For 12 crystals of space group P4/mmm we collect here the elastic constant C13, shear modulus, elastic constant C11 and elastic constant C44, obtained from calculations with MEAM in LAMMPS 22 Jul 2025.

| crystal | C13 (GPa) | shear modulus (GPa) | C11 (GPa) | C44 (GPa) |
|---|---|---|---|---|
| MnFeCo2 | 175 | 56.64 | 211.78 | 122.87 |
| Mn4FeCo3 | 158 | 40.53 | 181.77 | 93.48 |
| Mn3Fe13 | 133 | 82.29 | 233.71 | 114.93 |
| MnFe3Ni12 | 138 | 88.08 | 271.83 | 105.02 |
| Co5Pd | 160 | 101.53 | 360.45 | 118.76 |
| MnFe2Co9 | 170 | 79.61 | 270.98 | 108.17 |
| MnFe2Ni9 | 140 | 85.92 | 266.84 | 103.84 |
| Mn2FeCo9 | 161 | 76.02 | 264.82 | 98.82 |
| MnFe6Co | 151 | 81.23 | 236.42 | 126.21 |
| Fe8Co7Ni | 193 | 76.41 | 244.73 | 152.73 |
| MnFeCoNi5 | 144 | 75.38 | 241.39 | 95.08 |
| FeCo2Ni | 187 | 89.59 | 298.56 | 122.27 |

The elastic constant C11 is highest for Co5Pd (360.45 GPa) and lowest for Mn4FeCo3 (181.77 GPa). On the whole, the shear modulus is higher in crystals whose elastic constant C11 is higher, although not in every case. The tendency breaks down for Mn2FeCo9 and Mn3Fe13: Mn2FeCo9 has the higher elastic constant C11 of the two (264.82 GPa against 233.71 GPa), yet its shear modulus (76.02 GPa) is lower than that of Mn3Fe13 (82.29 GPa). Averaged over the 9 crystals that contain manganese, the elastic constant C11 is 242.17 GPa, compared with 301.25 GPa for the remaining ones.